# Mean nearest-neighbour distance, bulk modulus and Young's modulus for a set of crystals of space group Cm

In UPET, we ran PET-OMat-S calculations on 11 crystals of space group Cm. The table holds the resulting mean nearest-neighbour distance, bulk modulus and Young's modulus.

| crystal | mean nearest-neighbour distance (Å) | bulk modulus (GPa) | Young's modulus (GPa) |
|---|---|---|---|
| FeCo3Si2 | 2.343 | 200 | 160.03 |
| Fe3CoNi3 | 2.477 | 156 | 169.22 |
| Al3Ga3P2N4 | 2.012 | 133 | 204.70 |
| Ni3Au2Sn2 | 2.549 | 115 | 75.25 |
| Ni2SbAs | 2.469 | 114 | 106.44 |
| Nb5TeSeS2 | 2.593 | 110 | 156.42 |
| Si5Sn2C3 | 2.032 | 90 | 116.13 |
| Y2Sc3InP6 | 2.699 | 85 | 121.68 |
| Ge3Sn | 2.541 | 49 | 80.67 |
| ZnCd3Te2Se2 | 2.648 | 41 | 42.62 |
| K3Na3Cu6As4 | 2.707 | 24 | 28.40 |

The largest mean nearest-neighbour distance in the table belongs to K3Na3Cu6As4 and the smallest mean nearest-neighbour distance to Al3Ga3P2N4. Crystals with a higher bulk modulus tend to have a smaller mean nearest-neighbour distance. Not every pair fits. Take Fe3CoNi3 (bulk modulus 156 GPa, mean nearest-neighbour distance 2.477 Å) and Si5Sn2C3 (bulk modulus 90 GPa, mean nearest-neighbour distance 2.032 Å): Fe3CoNi3 has the higher bulk modulus, yet its mean nearest-neighbour distance is larger.